**Computed values of change in volume per atom and distance to the site's neighbours in point defects in crystals that contain germanium**

Each row of the table is one of 10 point defects in crystals that contain germanium. The columns hold change in volume per atom and distance to the site's neighbours. These were obtained from calculations with r2SCAN+rVV10 in the unnamed plane-wave code.

<table>
<tr><th>crystal</th><th>crystal structure</th><th>defect</th><th>change in volume (%)</th><th>mean distance to neighbours (Å)</th></tr>
<tr><td>Ge3I5Br</td><td>P3m1</td><td>16.7% In</td><td>0.9</td><td>3.09</td></tr>
<tr><td>Ge</td><td>diamond</td><td>6.25% As</td><td>1.7</td><td>2.52</td></tr>
<tr><td>FeGe2</td><td>I4/mcm</td><td>Sn-doped, cell of 24 atoms</td><td>3.0</td><td>2.95</td></tr>
<tr><td>CdGeAs2</td><td>I-42d</td><td>In-doped, cell of 40 atoms</td><td>1.0</td><td>2.66</td></tr>
<tr><td>ZnGeN2</td><td>R3m</td><td>14.3% Ag</td><td>1.8</td><td>2.17</td></tr>
<tr><td>Cr3Ge</td><td>Pm-3n</td><td>4.17% V</td><td>0.4</td><td>2.65</td></tr>
<tr><td>Si11Ge3</td><td>Cm</td><td>Bi-doped, cell of 28 atoms</td><td>2.1</td><td>2.67</td></tr>
<tr><td>GeS</td><td>Pnma</td><td>25% Si</td><td>-10.1</td><td>2.60</td></tr>
<tr><td>Ge2BiSbTe5</td><td>R3m</td><td>Hf-doped, cell of 36 atoms</td><td>-0.6</td><td>2.92</td></tr>
<tr><td>GeSn</td><td>wurtzite</td><td>25% P</td><td>-0.9</td><td>2.59</td></tr>
</table>

The distance to the site's neighbours is largest for Ge3I5Br with 16.7% In (3.09 Å) and smallest for ZnGeN2 with 14.3% Ag (2.17 Å). No clear tendency links the change in volume per atom to the distance to the site's neighbours in these data.